**Crystals that contain silicon: calculated mean nearest-neighbour distance and maximum zone-centre phonon frequency without LO shift**

This table gives mean nearest-neighbour distance and maximum zone-centre phonon frequency without LO shift for 17 crystals that contain silicon. The values are not measured. They were calculated with SevenNet-0, using SevenNet.

```
crystal	structure	mean nearest-neighbour distance (Å)	max. phonon at Γ, no LO shift (cm⁻¹)
Si9C	I-4	2.1519	582.0
ZnSiN2	P-6m2	1.9676	612.2
Ni2AuSi	Heusler	2.5504	198.0
Pd8SiPb3	P-6m2	2.6430	316.7
Co3NiSiSn	P3m1	2.3738	295.0
ZrSiGeO6	P2	1.7080	1052.7
In2SiO5	Pnma	1.8063	1033.6
Hf3Si3N8	C2	1.8071	905.1
HfSiC2	P6_3mc	1.9354	794.0
SiGe5	Imm2	2.4438	306.4
CoNiSiGe	P2_1/m	2.3176	343.0
Ni3Si2Ge	Pm	2.3462	401.1
Pd2Pt2Si3Ge	Pm	2.4650	320.1
SiGe	R-3m	2.3926	363.1
Ni4RuSi10	R-3m	2.3502	353.4
Si5Ge	P2/m	2.3720	404.3
IrSi	P2_13	2.4658	280.6
```

The highest maximum zone-centre phonon frequency without LO shift in the table belongs to ZrSiGeO6 (1052.7 cm⁻¹), and the lowest to Ni2AuSi (198.0 cm⁻¹). The mean nearest-neighbour distance and the maximum zone-centre phonon frequency without LO shift tend to move in opposite directions: a larger mean nearest-neighbour distance usually goes with a lower maximum zone-centre phonon frequency without LO shift.

Compare Pd2Pt2Si3Ge and Co3NiSiSn. Pd2Pt2Si3Ge has the larger mean nearest-neighbour distance, 2.4650 Å against 2.3738 Å. Its maximum zone-centre phonon frequency without LO shift, however, is higher: 320.1 cm⁻¹ against 295.0 cm⁻¹. Likewise, Si5Ge does not follow the tendency when set against CoNiSiGe. With 2.3720 Å, Si5Ge has the larger mean nearest-neighbour distance, while CoNiSiGe has 2.3176 Å. The maximum zone-centre phonon frequency without LO shift of Si5Ge, however, is higher: 404.3 cm⁻¹, where CoNiSiGe has 343.0 cm⁻¹. The 5 crystals that contain nickel have a mean maximum zone-centre phonon frequency without LO shift of 318.1 cm⁻¹. The mean for the other crystals is 580.9 cm⁻¹.